### Maximum zone-centre phonon frequency without LO shift, Debye temperature, minimum optical phonon frequency and Poisson's ratio of crystals of three elements

The table lists maximum zone-centre phonon frequency without LO shift, Debye temperature, minimum optical phonon frequency and Poisson's ratio for 16 crystals of three elements. All values were calculated with SevenNet-0 in SevenNet.

\begin{tabular}{lrrrrr}
\hline
crystal & structure & max. phonon at Γ, no LO shift (cm⁻¹) & elastic Debye temperature (K) & min. optical phonon at Γ (cm⁻¹) & Poisson's ratio \\
\hline
Si7GeC8 & R3m & 839.15 & 863 & 80 & 0.26 \\
Zr3HfO8 & R-3m & 600.33 & 546 & 78 & 0.32 \\
ErVC2 & R-3m & 634.27 & 461 & 96 & 0.31 \\
HfGeO4 & P4/nbm & 768.15 & 444 & 115 & 0.37 \\
AlInO3 & Cc & 769.14 & 406 & 92 & 0.31 \\
MgHf2O5 & Cmcm & 689.11 & 404 & 62 & 0.32 \\
TiNbFe4 & F-43m & 326.44 & 371 & 104 & 0.33 \\
TaCo6W & P4/mmm & 229.70 & 355 & 83 & 0.37 \\
Co2PdPt & C2/m & 203.93 & 321 & 94 & 0.34 \\
Ti3Al2Ga & C2/m & 284.32 & 318 & 118 & 0.40 \\
W2MoSi6 & C222 & 325.96 & 310 & 76 & 0.41 \\
MnNi2Pt & P2/m & 258.30 & 302 & 38 & 0.35 \\
ThNa2F6 & P-62m & 442.87 & 275 & -56 & 0.32 \\
MnCdSe2 & I4\_1/amd & 167.75 & 260 & 45 & 0.33 \\
In6P5N & C222 & 374.19 & 250 & 58 & 0.33 \\
NaPd4Sb2 & R-3m & 171.11 & 155 & 45 & 0.40 \\
\hline
\end{tabular}

Crystals with a higher Debye temperature mostly have a higher maximum zone-centre phonon frequency without LO shift as well. The tendency does not hold for Co2PdPt and In6P5N. Co2PdPt has a higher Debye temperature (321 K vs. 250 K). Its maximum zone-centre phonon frequency without LO shift is nonetheless lower (203.93 cm⁻¹ vs. 374.19 cm⁻¹). TaCo6W and ThNa2F6 form one more exception. TaCo6W has the higher Debye temperature of the two, 355 K against 275 K. Its maximum zone-centre phonon frequency without LO shift is lower all the same, 229.70 cm⁻¹ against 442.87 cm⁻¹. For the Debye temperature, NaPd4Sb2 marks the low end of the table and Si7GeC8 the high end.

The table lists imaginary phonon frequencies as negative numbers. Any such value means this form of the structure is not stable.